The table below lists the volume per atom, effective hole mass and minimum direct gap of 7 crystals of space group P-62m, all calculated with r2SCAN in VASP.

| crystal | volume per atom (Å³) | hole mass (mₑ) | minimum direct gap (eV) |
|---|---|---|---|
| Ca2H3NO6 | 9.66 | 3.439 | 3.740 |
| Mg2SnF6 | 13.49 | 3.021 | 4.591 |
| KS | 30.52 | 1.901 | 2.169 |
| K5NaSe3 | 36.39 | 1.533 | 1.638 |
| Ba2H3NO6 | 13.18 | 1.393 | 3.050 |
| Rb5NaSe3 | 41.03 | 0.871 | 1.519 |
| NaCaP | 22.65 | 0.534 | 1.752 |

Compare the minimum direct gap with the volume per atom: where the first is larger, the second is usually smaller. Mg2SnF6 and Ca2H3NO6 go against this. The minimum direct gap is larger for Mg2SnF6 (4.591 eV) than for Ca2H3NO6 (3.740 eV), whereas the volume per atom of Mg2SnF6, 13.49 Å³, is larger than that of Ca2H3NO6, 9.66 Å³. Split the table into the 3 crystals that contain sodium and the rest. The mean minimum direct gap is 1.636 eV in the first group and 3.388 eV in the second.